## Young's modulus, minimum optical phonon frequency, bulk modulus and longitudinal speed of sound of crystals that contain aluminium

The table lists the Young's modulus, minimum optical phonon frequency, bulk modulus and longitudinal speed of sound of 18 crystals that contain aluminium, calculated with PBE in CP2K 2026.2.

```
crystal,structure,Young's modulus (GPa),min. optical phonon at Γ (cm⁻¹),bulk modulus (GPa),longitudinal speed of sound (km/s)
Li2AlPb,P4/mmm,43,-75.8,34,3.3
Al2CuAg,P2/m,79,-75.2,96,4.7
AlInCu2,P2/m,52,-28.2,78,3.9
Al4BiP3,Amm2,97,45.4,66,5.7
Al4SbAs3,P-43m,93,84.8,61,5.4
AlCuIr,Pmmm,154,85.7,145,4.9
LiAlS2,P3m1,48,87.6,39,5.6
AlGaSbP,Pmm2,92,91.0,59,5.2
AlAuO2,R-3m,190,116.3,170,5.4
Al4AsP3,P-43m,116,122.4,78,7.3
AlRu2Mo,Heusler,229,146.7,246,6.2
ScAl2,cubic Laves,168,158.7,88,7.8
TaMnAlRh,F-43m,300,176.3,217,5.9
AlGaCu,half-Heusler,105,179.7,86,5.1
YAlO3,R3m,200,194.0,169,7.8
GaAlN2,P3m1,280,198.0,182,8.5
ScAlO3,R3m,245,201.4,192,9.2
TiAl3,Cu3Au type,171,252.9,106,7.7
```

At the top of the range of minimum optical phonon frequency is TiAl3 with 252.9 cm⁻¹. At the bottom is Li2AlPb with -75.8 cm⁻¹. A higher minimum optical phonon frequency mostly goes with a higher longitudinal speed of sound in this table. Against this tendency, AlGaCu has a higher minimum optical phonon frequency than Al4BiP3 (179.7 cm⁻¹ against 45.4 cm⁻¹) and still a lower longitudinal speed of sound (5.1 km/s against 5.7 km/s). The 4 crystals that contain copper have a mean minimum optical phonon frequency of 40.5 cm⁻¹. For the others, the mean is 128.6 cm⁻¹. Should the phonon table contain a negative frequency, read it as an imaginary frequency. The structure is then not stable in the form that was computed.